**Computed formation energy and density of crystals of space group Amm2 that contain selenium**

The formation energy and density given here for 9 crystals of space group Amm2 that contain selenium were obtained by calculation, using PBEsol as implemented in VASP.

```
crystal,formation energy (eV/atom),density (g/cm³)
Y3BiSe2O4,-2.634,6.67
GeSnTeSe,-0.240,6.27
Pb5TeSe2S2,-0.473,8.07
Cu4Hg2GeSnSe8,-0.242,6.52
Ge3Sn3TeSe3S2,-0.276,5.77
HgSn2PbTe3Se,-0.267,7.59
In2Ag2Te3Se,-0.197,5.95
ZnCd3Te2Se2,-0.455,5.73
ZnCd3Se4,-0.571,5.59
```

Comparing the density with the formation energy across the table, no clear pattern appears.